**Elemental crystals compared by Fermi velocity and density of states near the Fermi level**

I calculated the Fermi velocity and density of states near the Fermi level for 18 elemental crystals with PBE, using FLEUR MaX-R8.1, and put the results in the table below. Before these calculations, the structures had been relaxed with LDA, which is another method.

| crystal | mean Fermi velocity (×10⁵ m/s) | DOS within 0.2 eV of the Fermi level (states/eV per atom) |
|---|---|---|
| Mo (fcc) | 5.7 | 1.197 |
| Ti (hcp) | 2.7 | 1.008 |
| Ru (hcp) | 6.7 | 0.781 |
| Fe (fcc) | 3.9 | 1.551 |
| V (hcp) | 3.5 | 1.626 |
| Fe (hcp) | 3.9 | 1.146 |
| Al (fcc) | 14.7 | 0.375 |
| Nb (hcp) | 4.9 | 1.326 |
| Ti (fcc) | 3.8 | 1.558 |
| Cu (hcp) | 9.6 | 0.319 |
| Pt (fcc) | 4.4 | 1.750 |
| Mn (fcc) | 4.3 | 1.381 |
| Ag (fcc) | 14.4 | 0.255 |
| Au (fcc) | 13.6 | 0.277 |
| Cu (I4/mmm) | 10.9 | 0.299 |
| Ru (fcc) | 7.1 | 1.028 |
| In (fcc) | 15.3 | 0.426 |
| Ni (fcc) | 3.0 | 1.532 |

As a rule, a higher Fermi velocity goes along with a lower density of states near the Fermi level in this table, though it doesn't hold for every pair. It doesn't hold for Pt and Ti (hcp). With 4.4 ×10⁵ m/s against 2.7 ×10⁵ m/s, Pt has the higher Fermi velocity of the two, yet its density of states near the Fermi level (1.750 states/eV per atom) is higher than that of Ti (hcp) (1.008 states/eV per atom). Of all the crystals listed, In has the highest Fermi velocity and Ti (hcp) the lowest Fermi velocity: 15.3 ×10⁵ m/s and 2.7 ×10⁵ m/s, respectively.